Consider the following 10 crystals of space group P4/mmm. Their net spin moment per atom, density of states near the Fermi level and degree of spin polarisation near the Fermi level were calculated using VASP at the LDA level, and the results are given in the table. All geometries were taken from earlier relaxations with PBE. The mean atomic mass listed here is fixed by the formula and is not part of the computed data.

```
crystal    net moment per atom (μB)  DOS within 0.2 eV of the Fermi level (states/eV per atom)  degree of spin polarisation (%)  mean atomic mass (u)
V2MnFe                        0.126                                                       1.01                            39.89                    53
Ta2MnFe                       0.172                                                       0.71                            52.71                   118
Nb2MnFe                       0.186                                                       0.85                            47.89                    74
SrCaRu2O6                     0.260                                                       0.74                            14.47                    43
Sr2NbFeO6                     0.329                                                       0.28                            42.72                    42
Mn2FeSiC                      0.373                                                       0.91                            49.19                    41
InFePd6                       0.522                                                       0.81                            16.60                   101
CoMo                          0.611                                                       0.98                            36.33                    77
Mn6Cu2CO                      1.662                                                       0.95                            21.47                    48
Fe2CoPd                       1.873                                                       0.86                            62.08                    69
```

The net spin moment per atom does not follow the density of states near the Fermi level in any obvious way here. Looking down the net spin moment per atom column, the values run from 0.126 μB for V2MnFe up to 1.873 μB for Fe2CoPd.